### Computed shear modulus, Poisson's ratio, mean nearest-neighbour distance and Debye temperature for crystals that contain germanium

This table brings together 7 crystals that contain germanium and their shear modulus, Poisson's ratio, mean nearest-neighbour distance and Debye temperature. The numbers come from PBE calculations run in VASP.

| crystal | structure | shear modulus (GPa) | Poisson's ratio | mean nearest-neighbour distance (Å) | elastic Debye temperature (K) |
|---|---|---|---|---|---|
| ZrGeO4 | Pmn2_1 | 100.39 | 0.2829 | 1.9621 | 628.35 |
| Ge5C3 | P-43m | 94.42 | 0.1913 | 2.1040 | 549.21 |
| MgZnSiGeO6 | R3 | 78.69 | 0.2946 | 1.8647 | 624.58 |
| CeCuGeH | P-3m1 | 61.38 | 0.2197 | 2.1336 | 380.52 |
| HfGe2SnO8 | C222 | 59.45 | 0.3340 | 1.9473 | 442.26 |
| ZrHfGe2O8 | C222 | 56.73 | 0.3490 | 1.9510 | 444.34 |
| Ge2SnPb | P-4m2 | 21.85 | 0.2682 | 2.7261 | 196.95 |

On the whole, crystals with a larger mean nearest-neighbour distance have a lower Poisson's ratio, though not every pair follows this. Not every crystal fits, though. ZrHfGe2O8 has a larger mean nearest-neighbour distance than MgZnSiGeO6 (1.9510 Å against 1.8647 Å), yet a higher Poisson's ratio (0.3490 against 0.2946). Comparing Ge2SnPb with Ge5C3 gives a further exception. Although Ge2SnPb has the larger mean nearest-neighbour distance of the two (2.7261 Å versus 2.1040 Å), its Poisson's ratio is higher: 0.2682 for Ge2SnPb and 0.1913 for Ge5C3. ZrGeO4 and ZrHfGe2O8 are almost twins in mean nearest-neighbour distance (1.9621 Å and 1.9510 Å) but not in Poisson's ratio, where they reach 0.2829 and 0.3490. The mean nearest-neighbour distance ranges from 1.8647 Å for MgZnSiGeO6 up to 2.7261 Å for Ge2SnPb. Keep in mind that these calculations say nothing about whether every crystal here can be made, and some are known only on paper.